The table below lists the formation energy and density of 15 crystals of space group I-4m2, calculated with PET-OMat-S in UPET 0.3.1. The mean atomic mass is not a result of the calculations but follows directly from the formula.

```
crystal      formation energy (eV/atom)  mean atomic mass (u)  density (g/cm³)
MgCd4S5                           -0.80                  63.4             4.13
Al5As2N3                          -0.73                  32.7             3.68
Al2InB5N8                         -0.63                  20.9             4.19
BaCoNiAs2                         -0.62                  81.0             6.65
NiPtSi                            -0.60                  94.0            11.03
SrEuSi4                           -0.44                  58.7             4.45
In2AgAsSe2                        -0.36                  95.1             5.40
GaIn2AsP2                         -0.26                  72.7             4.74
InSb                              -0.01                 118.3             6.95
CoNi2Ru3Si3                        0.04                  62.6             7.45
In5As2N3                           0.09                  76.6             6.12
Si4PbC5                            0.19                  38.0             5.32
SiC                                0.39                  20.0             3.08
GeC                                0.85                  42.3             5.60
SnC                                1.22                  65.4             6.38
```

Of all entries, NiPtSi has the highest density (11.03 g/cm³) and SiC the lowest (3.08 g/cm³). On the whole, the mean atomic mass follows the density, with a higher density usually accompanied by a higher mean atomic mass.

This does not hold for CoNi2Ru3Si3 and In2AgAsSe2. The density of CoNi2Ru3Si3 is higher (7.45 g/cm³ against 5.40 g/cm³), while its mean atomic mass is lower (62.6 u against 95.1 u). Although its atoms are heavier, In2AgAsSe2 is the less dense of the two because they take up more room, 29.24 Å³ per atom against 13.96 Å³ for CoNi2Ru3Si3. Not all of these crystals need to be makeable, and calculations of this kind do not settle the question. Some exist only on paper.